**Elastic constant C12 and shear modulus for a set of crystals of four elements**

For 13 crystals of four elements, the table gives elastic constant C12 and shear modulus as calculated with PET-OMat-S in UPET.

```
crystal     structure  C12 (GPa)  shear modulus (GPa)
MnCo2RuSi2      P-3m1      152.7                 95.0
Ta4V6SiSn       P-3m1      127.9                 70.3
InFe2Co4Si       R-3m      122.6                 67.9
RuMoSi3Ge        P4mm      186.3                 58.4
Sc2AlIn3N6       P31m      110.6                 57.2
BaFe2SnO6      P4/mmm      134.3                 52.2
Mn2CoRhGe2      P-6m2      157.7                 42.1
SrTiNi2As2        R3m       53.7                 41.6
TiCuSn2O6          R3       94.0                 38.8
Mg3SnTe2S2     P4/mmm       35.2                 27.1
LiLu4InS8       F-43m       44.0                 24.0
CdSnSeS          R-3m       43.1                 23.1
CsRbAl2Cl6      F-43m       13.9                  8.6
```

At 95.0 GPa, the shear modulus of MnCo2RuSi2 is the highest in the table. At 8.6 GPa, that of CsRbAl2Cl6 is the lowest. Crystals with a higher shear modulus mostly have a higher elastic constant C12 as well. Exceptions exist. For InFe2Co4Si, the shear modulus is 67.9 GPa and the elastic constant C12 122.6 GPa, for Mn2CoRhGe2 they are 42.1 GPa and 157.7 GPa, so the shear modulus of InFe2Co4Si is higher while its elastic constant C12 is lower. Similar shear modulus does not mean similar elastic constant C12: Mn2CoRhGe2 and SrTiNi2As2 have 42.1 GPa and 41.6 GPa, but 157.7 GPa and 53.7 GPa.